The following 7 fluorine-doped crystals were calculated with PBEsol, using Quantum ESPRESSO. For each crystal the table shows the maximum atomic spin moment and substitution energy.

```
crystal  crystal structure                     defect  max. spin moment of an atom (μB)  substitution energy (eV)
Li3PO4              Pmn2_1  F-doped, cell of 32 atoms                             0.115                     1.993
LiTaO3                Cmcm  F-doped, cell of 30 atoms                             0.127                     1.145
SiO2                P3_221  F-doped, cell of 27 atoms                             0.094                     2.727
LiNbO3                 R-3  F-doped, cell of 40 atoms                             0.171                     0.492
GeO2              P4_12_12  F-doped, cell of 24 atoms                             0.131                     0.969
TiO2                    C2  F-doped, cell of 24 atoms                             0.196                     0.828
YScO3                  R32  F-doped, cell of 30 atoms                             0.101                     1.391
```

F-doped SiO2 has the highest substitution energy in the table (2.727 eV), and F-doped LiNbO3 the lowest (0.492 eV). The substitution energy and the maximum atomic spin moment tend to move in opposite directions here: a higher substitution energy usually comes with a smaller maximum atomic spin moment. F-doped Li3PO4 and F-doped YScO3 go against this trend. F-doped Li3PO4 has the higher substitution energy of the two (1.993 eV against 1.391 eV), yet its maximum atomic spin moment (0.115 μB) is larger than that of F-doped YScO3 (0.101 μB). Each defect is neutral, and its energy is taken relative to the pure elements with which atoms are exchanged.